For 16 crystals of space group P4/mmm that contain selenium, I computed the density and volume per atom with VASP at the r2SCAN level, and the results are collected in the following table. The column of mean atomic masses is derived from the formulas alone.

| crystal | density (g/cm³) | mean atomic mass (u) | volume per atom (Å³) |
|---|---|---|---|
| RbSr3AsSe2 | 3.713 | 83 | 37.129 |
| SrCaSn2Se6 | 4.782 | 84 | 29.134 |
| Mg3Ag2P2Se | 4.805 | 54 | 18.555 |
| LiAsSe2 | 5.069 | 60 | 19.640 |
| AlGeAsSe | 5.299 | 63 | 19.861 |
| La2ScAlSe6 | 5.426 | 82 | 25.205 |
| MnCrSe2 | 5.572 | 66 | 19.735 |
| KCu4Se3 | 5.664 | 66 | 19.429 |
| Sn4Te2SeS | 5.951 | 105 | 29.334 |
| La2SeS | 5.986 | 97 | 26.966 |
| LaYSe2 | 6.096 | 96 | 26.272 |
| SbSe3 | 6.137 | 90 | 24.261 |
| LaY2BiSe4 | 6.534 | 105 | 26.734 |
| InPbSe2 | 7.229 | 120 | 27.563 |
| CdPbSe2 | 7.533 | 119 | 26.316 |
| Pb4Te2SeS | 7.816 | 149 | 31.737 |

The density is highest for Pb4Te2SeS and lowest for RbSr3AsSe2, with values of 7.816 g/cm³ and 3.713 g/cm³. As a tendency, the mean atomic mass and the density rise together: the crystals whose mean atomic mass is higher are mostly those whose density is higher. The tendency does not hold for RbSr3AsSe2 and AlGeAsSe. The mean atomic mass is 83 u for RbSr3AsSe2 and 63 u for AlGeAsSe, so it is higher for RbSr3AsSe2, whereas the density of RbSr3AsSe2 (3.713 g/cm³) is lower than that of AlGeAsSe (5.299 g/cm³). The volume per atom of RbSr3AsSe2 is 37.129 Å³, and that of AlGeAsSe is 19.861 Å³. This difference explains why RbSr3AsSe2 is less dense than AlGeAsSe although its atoms are heavier.